**Aluminium vacancies in crystals that contain nickel compared by maximum shift of a host atom and outward shift of the neighbours**

We calculated the maximum shift of a host atom and outward shift of the neighbours of 8 aluminium vacancies in crystals that contain nickel with PBEsol. The calculations used VASP. The table gives the results.

```
crystal,crystal structure,defect,max. shift of a host atom (Å),mean outward shift of neighbours (Å)
Al3NiPtIr,P4mm,"Al vacancy (next to 6 Al, 4 Ir and 4 Ni), cell of 23 atoms",0.1,-0.02
Al8Cd2NiPt,P2/m,"Al vacancy (next to 3 Cd and 1 Pt), cell of 23 atoms",2.0,-0.45
AlNi,CsCl type,"Al vacancy, cell of 31 atoms",0.0,-0.01
Al3Ni,Pmmm,"Al vacancy (next to 10 Al and 2 Ni), cell of 31 atoms",0.1,-0.05
Ti2AlNi2Sb,R3m,"Al vacancy, cell of 23 atoms",0.1,0.05
LuAlNiRe,F-43m,"Al vacancy, cell of 31 atoms",0.0,-0.01
Al3Ni2,P-3m1,"Al vacancy (6-fold site), cell of 29 atoms",0.1,-0.06
TiAlNi2,Heusler,"Al vacancy, cell of 31 atoms",0.0,-0.01
```

A trend links the two properties. When the outward shift of the neighbours is larger, the maximum shift of a host atom is usually smaller. The Al vacancy in Ti2AlNi2Sb and the Al vacancy in AlNi go against this trend. The outward shift of the neighbours of the Al vacancy in Ti2AlNi2Sb is larger (0.05 Å against -0.01 Å). Yet its maximum shift of a host atom is larger: 0.1 Å against 0.0 Å. The outward shift of the neighbours is largest for the Al vacancy in Ti2AlNi2Sb, at 0.05 Å, and smallest for the Al vacancy in Al8Cd2NiPt, at -0.45 Å.